### Effective electron mass and minimum direct gap of crystals of four elements

The entries in the table are the effective electron mass and minimum direct gap of 8 crystals of four elements, computed with r2SCAN in the unnamed plane-wave code. These calculations start from structures relaxed with rVV10, not with the method used for the properties themselves. The mean atomic mass is simply obtained from the formula, whereas the other values come from the calculations.

\begin{tabular}{lrrr}
\hline
crystal & electron mass (mₑ) & mean atomic mass (u) & minimum direct gap (eV) \\
\hline
GeBiSb3Te7 (P3m1) & 0.139 & 128.34 & 0.4 \\
GeSnSb4S8 (R-3m) & 0.250 & 66.78 & 0.5 \\
Ge2BiSbTe5 (P3m1) & 0.122 & 123.78 & 0.5 \\
GeSnTeSe (R3m) & 0.223 & 99.48 & 0.6 \\
Mo4Te3Se4S (Pm) & 0.696 & 92.88 & 0.9 \\
Ge4PbTe4S (R3m) & 0.244 & 104.02 & 1.0 \\
Sc3GeSbS7 (P3m1) & 1.449 & 46.14 & 1.3 \\
GaB3P2N2 (Pmm2) & 0.495 & 24.01 & 1.7 \\
\hline
\end{tabular}

As a rule, though not always, a crystal with a higher mean atomic mass has a smaller effective electron mass. An exception is found in GeBiSb3Te7 and Ge2BiSbTe5, where the crystal with the higher mean atomic mass, GeBiSb3Te7 (128.34 u against 123.78 u), has the larger effective electron mass, 0.139 mₑ against 0.122 mₑ. Taking the 5 crystals that contain tellurium as one group and the rest as another, the mean effective electron mass comes to 0.285 mₑ and 0.731 mₑ.